### Values of band gaps obtained for crystals of space group C2/m that contain nitrogen

The table below lists the band gaps of 10 crystals of space group C2/m that contain nitrogen, as calculated with LDA in Quantum ESPRESSO 7.5. The column of mean atomic mass followed from the formula alone and was not part of the calculated results.

```
crystal,band gap (eV),mean atomic mass (u)
Hf2CN,0.0,95.7
HfTiN2,0.0,63.6
TaNb5N6,0.0,60.8
La2Sc2InN5,0.3,55.3
Zr6CN5,0.0,52.4
Y6GaInN8,0.7,51.9
YSc3In2N6,0.6,44.8
Li2TaNbN4,0.9,43.0
ScInBN3,0.0,35.4
Sc3Ga2N5,1.0,34.4
```

The table showed a tendency for the mean atomic mass to be lower in crystals where the band gap was larger. Compared with ScInBN3, La2Sc2InN5 had a larger band gap, 0.3 eV against 0.0 eV, and yet a higher mean atomic mass, 55.3 u against 35.4 u, contrary to the tendency. As is usual for LDA, the calculated band gaps were expected to be smaller than measured values.